MACE 0.3.16 was used with MACE-MPA-0+D3(BJ) to calculate the change in volume per atom and distance to the site's neighbours of the 15 indium-doped crystals tabulated below.

```
crystal    crystal structure                      defect  change in volume (%)  mean distance to neighbours (Å)
As2Te3                  R-3m  In-doped, cell of 35 atoms                -0.611                            2.864
MgZnTe2                  R3m  In-doped, cell of 28 atoms                 0.119                            2.841
K6MnO4                P6_3mc  In-doped, cell of 44 atoms                 1.122                            2.116
GaAlSb2                P-4m2  In-doped, cell of 32 atoms                 1.155                            2.794
Zn4SiSnO8                I-4  In-doped, cell of 28 atoms                 1.893                            2.099
ZrSe2              CdI2 type  In-doped, cell of 27 atoms                 1.917                            2.782
MgZnSe2                 R-3m  In-doped, cell of 28 atoms                 1.981                            2.745
WSe2                P6_3/mmc  In-doped, cell of 24 atoms                 2.058                            2.689
Si3Ge3N8                 P-6  In-doped, cell of 28 atoms                 3.133                            2.058
SiGe5N8                   Pm  In-doped, cell of 28 atoms                 3.692                            2.064
AlGaO3                  C2/m  In-doped, cell of 30 atoms                 3.982                            2.152
HfGeO4                I4_1/a  In-doped, cell of 24 atoms                 4.172                            2.048
ZnSiO3                   R-3  In-doped, cell of 40 atoms                 4.300                            2.119
Si3N4                  I-43d  In-doped, cell of 28 atoms                 4.452                            2.080
ScTaSi2O8              I-4m2  In-doped, cell of 36 atoms                 5.966                            1.987
```

In-doped As2Te3 has the largest distance to the site's neighbours of all entries, at 2.864 Å. At the other end is In-doped ScTaSi2O8, with 1.987 Å. Crystals with a larger distance to the site's neighbours generally have a smaller change in volume per atom, although the pattern is not without exceptions. The trend does not hold for In-doped MgZnSe2 and In-doped K6MnO4. Although In-doped MgZnSe2 has the larger distance to the site's neighbours of the two (2.745 Å versus 2.116 Å), its change in volume per atom of 1.981 % is larger than that of In-doped K6MnO4 (1.122 %).